Here you find 6 crystals of space group C2 with their density, product of resistivity and mean free path and lattice parameter c, each calculated with PBEsol in VASP 6.6.1.

\begin{tabular}{lrrr}
\hline
crystal & density (g/cm³) & resistivity × mean free path (×10⁻¹⁶ Ω m²) & c (Å) \\
\hline
CuPt & 16.05 & 9.73 & 4.5925 \\
Cu5Sn & 9.30 & 9.82 & 5.0582 \\
Au5Sn & 17.11 & 11.77 & 5.6438 \\
Ag5Sn & 10.37 & 12.53 & 5.6096 \\
ZrTiSi3Ge & 5.29 & 12.76 & 5.0455 \\
TiTaSi3Ge & 7.39 & 20.69 & 4.9467 \\
\hline
\end{tabular}

Of all entries, TiTaSi3Ge shows the largest product of resistivity and mean free path (20.69 ×10⁻¹⁶ Ω m²) and CuPt the smallest (9.73 ×10⁻¹⁶ Ω m²). Sort the table by product of resistivity and mean free path, and the density mostly decreases along it. Au5Sn and CuPt go against the tendency. The product of resistivity and mean free path of Au5Sn is larger (11.77 ×10⁻¹⁶ Ω m², compared with 9.73 ×10⁻¹⁶ Ω m²), and still its density is higher: 17.11 g/cm³ compared with 16.05 g/cm³.